# Table of mean nearest-neighbour distance and density of states near the Fermi level for films with (10-10) faces

The table below collects the mean nearest-neighbour distance and density of states near the Fermi level for 14 films with (10-10) faces. Every value comes from a PBEsol calculation carried out in the unnamed plane-wave code.

```
crystal             crystal structure                     film  mean nearest-neighbour distance (Å)  DOS within 0.2 eV of the Fermi level (states/eV per atom)
CuAu2Sn3(10-10)                 P-3m1                   11.1 Å                                 2.67                                                      0.455
CuAuGeSn(10-10)                     –   7 Å, Ge at the surface                                 2.56                                                      0.419
Cr2CuAg3O4(10-10)                   –  10 Å, Cu at the surface                                 2.01                                                      0.350
ScCuSi(10-10)                   P-62m                   11.0 Å                                 2.53                                                      0.318
PdPt2Sn6(10-10)                 P-3m1                    3.9 Å                                 2.67                                                      0.477
RhPb(10-10)                    P6/mmm                   11.4 Å                                 2.73                                                      0.627
LiSc2Cu3Si3(10-10)                  –  11 Å, Li at the surface                                 2.50                                                      0.485
ZnGaAu(10-10)                       –  12 Å, Au at the surface                                 2.63                                                      0.366
Rh7Si2Pb5(10-10)                    –  11 Å, Si at the surface                                 2.54                                                      0.573
IrMo(10-10)                      R-3m                    6.3 Å                                 2.63                                                      1.060
NbMoAs2(10-10)                  P-3m1                    8.6 Å                                 2.49                                                      0.765
Nb2N(10-10)                     P-31m                    4.6 Å                                 2.05                                                      0.705
ThGaRh(10-10)                   P-62m                   18.4 Å                                 2.73                                                      0.686
Ru(10-10)                         hcp                   14.0 Å                                 2.61                                                      1.223
```

In this table, the mean nearest-neighbour distance and the density of states near the Fermi level show no clear relation to each other. A close match in mean nearest-neighbour distance does not imply a close match in density of states near the Fermi level, as the comparison of ZnGaAu(10-10) and Ru(10-10) shows: their mean nearest-neighbour distances are 2.63 Å and 2.61 Å, their densities of states near the Fermi level 0.366 states/eV per atom and 1.223 states/eV per atom.